## Lead-doped crystals: computed change in volume per atom, substitution energy and distance to the site's neighbours

Below are 13 lead-doped crystals with their change in volume per atom, substitution energy and distance to the site's neighbours. The values were calculated with r2SCAN, using VASP.

```
crystal	crystal structure	defect	change in volume (%)	substitution energy (eV)	mean distance to neighbours (Å)
Ti3In	P6_3/mmc	Pb-doped, cell of 24 atoms	0.39	0.21	2.97
In2Pt	antifluorite	Pb-doped, cell of 24 atoms	0.99	0.68	2.82
La2BiO2	I4/mmm	Pb-doped, cell of 25 atoms	0.67	0.70	3.94
Rh	fcc	Pb-doped, cell of 27 atoms	2.26	0.96	2.76
Ba4Bi3	I-43d	Pb-doped, cell of 28 atoms	0.16	1.17	3.81
GaAlAs2	P3m1	Pb-doped, cell of 48 atoms	1.85	2.30	2.72
ScAlInN3	P3m1	Pb-doped, cell of 36 atoms	1.23	2.34	2.27
YScInN3	P3m1	Pb-doped, cell of 24 atoms	2.31	2.64	2.44
InSnO4	I-4m2	Pb-doped, cell of 30 atoms	1.60	2.77	2.15
MgCuP	Pnma	Pb-doped, cell of 24 atoms	10.18	3.64	2.72
YGa2InN4	I-4	Pb-doped, cell of 32 atoms	0.59	5.12	2.30
Sc5GaN6	C2/m	Pb-doped, cell of 36 atoms	1.56	7.74	2.33
ScTaO4	P2/c	Pb-doped, cell of 24 atoms	3.55	8.09	2.29
```

Crystals with a larger distance to the site's neighbours mostly have a lower substitution energy, though not without exceptions. Pb-doped MgCuP and Pb-doped ScAlInN3 go against this. The distance to the site's neighbours of Pb-doped MgCuP is larger (2.72 Å against 2.27 Å), but its substitution energy is higher (3.64 eV against 2.34 eV). Close in distance to the site's neighbours (2.27 Å for Pb-doped ScAlInN3, 2.29 Å for Pb-doped ScTaO4), the two differ clearly in substitution energy: 2.34 eV and 8.09 eV.